Density and elastic constant C11 of crystals with the fcc structure, calculated

The table gives density and elastic constant C11 of 13 crystals with the fcc structure. These are calculated values, obtained with SevenNet-l3i5 in SevenNet 0.13.0.

| crystal | density (g/cm³) | C11 (GPa) |
|---|---|---|
| Li | 0.573 | 11.3 |
| Ca | 1.574 | 20.4 |
| Al | 2.720 | 103.6 |
| In | 6.901 | 29.8 |
| Sb | 7.382 | 50.0 |
| Co | 8.946 | 131.9 |
| Ni | 8.998 | 282.9 |
| Ag | 9.913 | 111.1 |
| Th | 11.997 | 82.1 |
| Ru | 12.006 | 393.6 |
| Re | 20.450 | 455.1 |
| Pt | 20.600 | 295.2 |
| Ir | 21.927 | 461.6 |

Ir has the highest density in the table, at 21.927 g/cm³. Li has the lowest, at 0.573 g/cm³. The trend is positive. Crystals whose density is higher usually show a higher elastic constant C11. Th and Co go against this. Th has the higher density (11.997 g/cm³ against 8.946 g/cm³), yet its elastic constant C11 is lower: 82.1 GPa against 131.9 GPa. With 11.997 g/cm³ and 12.006 g/cm³, Th and Ru match in density. In elastic constant C11 they differ, at 82.1 GPa and 393.6 GPa.